Computed values for crystals of space group R-3m: densities

Calculations with PBE in VASP give the densities of the 16 crystals of space group R-3m listed in the table below. The mean atomic mass in the table is not a result of the calculations. It follows directly from the formula.

```
crystal     density (g/cm³)  mean atomic mass (u)
AlIn3Cd2O8              6.3                 51.73
Zr3VC2N2                6.7                 47.08
MnW3                   16.8                151.61
Ti2InFe4As              8.2                 63.61
Al5In2                  4.4                 52.08
Nb2Ru3                 10.5                 97.80
Mg2Ga3InO8              5.2                 35.76
Ca2TeO                  4.2                 55.94
Si4Ge                   2.9                 36.99
BaZrS2                  5.1                 73.17
BeAu4S6                 6.4                 89.93
Al4AgPtRu2              8.9                 76.63
Al6As                   2.2                 33.83
Pt3Te4                 10.5                156.52
Y4ZrHf3O14              6.9                 54.83
NaCoO2                  4.9                 28.48
```

- The density tends to follow the mean atomic mass. Crystals whose mean atomic mass is higher mostly show a higher density, though not in every case.
- One departure from the rule is found in Ca2TeO, whose mean atomic mass of 55.94 u is higher than the 47.08 u of Zr3VC2N2, while its density of 4.2 g/cm³ is lower than the 6.7 g/cm³ of Zr3VC2N2.
- The atoms of Ca2TeO are heavier than those of Zr3VC2N2, yet Ca2TeO is less dense. The explanation is that each atom takes up more room, 22.329 Å³ against 11.588 Å³, and since density is mean atomic mass over volume per atom, the volume wins.